# Table of work function and density of states near the Fermi level: films with (100) faces

Each of the 9 films with (100) faces below was calculated with HSE06 in the unnamed code, and the table gives the resulting work function and density of states near the Fermi level. Before these calculations, the structures had been relaxed with r2SCAN.

| crystal | crystal structure | film | work function (eV) | DOS within 0.2 eV of the Fermi level (states/eV per atom) |
|---|---|---|---|---|
| BaAg2Ge2(100) | I4/mmm | 6.8 Å | 3.6 | 0.336 |
| Zr2TaGe2(100) | P4/mbm | 10.4 Å | 3.8 | 0.567 |
| Hf2In5(100) | P4/mbm | 5.1 Å | 4.2 | 0.494 |
| Ni4Mo(100) | I4/m | 5.7 Å | 4.8 | 0.688 |
| In2Ag(100) | I4/mcm | 10.2 Å | 3.9 | 0.371 |
| Nb5W2(100) | I4/mmm | 6.4 Å | 3.7 | 0.886 |
| Ta2Ni3(100) | P4/nmm | 4.7 Å | 4.2 | 0.688 |
| TiTa2Si2(100) | P4/mbm | 9.9 Å | 4.2 | 0.499 |
| TiAu4(100) | I4/m | 12.9 Å | 5.0 | 0.414 |

No crystal here has a work function above that of TiAu4(100), which is 5.0 eV, and none has one below that of BaAg2Ge2(100), which is 3.6 eV. In this table the work function and the density of states near the Fermi level show no clear relation.